# Results for crystals of space group P6_3mc: mean nearest-neighbour distance and density

Here we summarize PBEsol calculations in GPAW 26.7.0 of the mean nearest-neighbour distance and density for 17 crystals of space group P6_3mc. The mean atomic mass is not a result of the calculations. It follows directly from the formula.

| crystal | mean atomic mass (u) | mean nearest-neighbour distance (Å) | density (g/cm³) |
|---|---|---|---|
| CdZnS2 | 60 | 2.3690 | 4.604 |
| Si3GeC2 | 30 | 1.9764 | 3.852 |
| AlInCO | 42 | 1.9815 | 5.733 |
| Cd3Te2Se | 112 | 2.7145 | 5.832 |
| NbAlC2 | 36 | 2.0213 | 4.652 |
| ZrSiC2 | 36 | 1.9516 | 4.519 |
| La7Ni3 | 115 | 2.8258 | 7.097 |
| CuS | 48 | 2.2251 | 4.662 |
| MgZn2O3 | 34 | 1.9722 | 4.746 |
| BaGeO3 | 52 | 2.0972 | 6.041 |
| TaC | 96 | 2.0659 | 11.649 |
| SrCaMg4 | 37 | 3.2842 | 2.150 |
| H4NF | 6 | 1.1501 | 1.047 |
| LiCuSb | 64 | 2.6368 | 6.118 |
| HgS | 116 | 2.5519 | 7.538 |
| Cd3TeSe2 | 104 | 2.6574 | 5.763 |
| TiC | 30 | 2.0238 | 4.313 |

In this table, SrCaMg4 has the largest mean nearest-neighbour distance, at 3.2842 Å, and H4NF the smallest, at 1.1501 Å. If you sort the crystals by mean atomic mass, the mean nearest-neighbour distance mostly increases along with it, though a few crystals break the pattern.

The trend does not hold for TaC and SrCaMg4. With 96 u against 37 u, TaC has the higher mean atomic mass, and still its mean nearest-neighbour distance, at 2.0659 Å, is smaller than that of SrCaMg4, at 3.2842 Å. A second exception is ZrSiC2 against TiC: ZrSiC2 has the higher mean atomic mass (36 u against 30 u), yet its mean nearest-neighbour distance of 1.9516 Å is smaller than the 2.0238 Å of TiC.